Using VASP, PBEsol calculations were carried out for 14 crystals that contain lead. The table holds their calculated formation energies. The mean atomic masses were derived from the formulas alone.

```
crystal,structure,mean atomic mass (u),formation energy (eV/atom)
NiWPb2O6,Fm-3m,75.29,-1.5156
Ge5Pb3,P3m1,123.09,0.2529
Au4SiPbAs2P2,Amm2,123.50,0.1065
Ge9Sn4Pb3,P3m1,109.38,0.1889
Si3Ge3Pb2,Cm,89.57,0.2136
Si3PbC4,Cm,42.44,0.3265
Pb3Te2S,Cmmm,151.48,-0.3679
Zr2TiPb3O9,P3m1,66.39,-2.5118
Cs2GePbBr6,P4/mmm,102.51,-1.3141
Zn2PbTe2Se,Imm2,112.02,-0.3173
SnPb5Se2S4,P1,120.07,-0.5279
K4PbP2,R-3m,60.79,-0.0986
SnPb2Se3,Cmmm,128.34,-0.4991
Si5Ge6Pb,P-4m2,65.28,0.1004
```

The highest formation energy in the table belonged to Si3PbC4 (0.3265 eV/atom), the lowest to Zr2TiPb3O9 (-2.5118 eV/atom). The mean atomic mass and the formation energy showed no evident connection across these crystals. Averaged over the 4 crystals that contain silicon, the formation energy was 0.1867 eV/atom, against -0.6711 eV/atom for the rest. The mean atomic mass hardly differed between Zr2TiPb3O9 (66.39 u) and Si5Ge6Pb (65.28 u), while the formation energy did: -2.5118 eV/atom against 0.1004 eV/atom.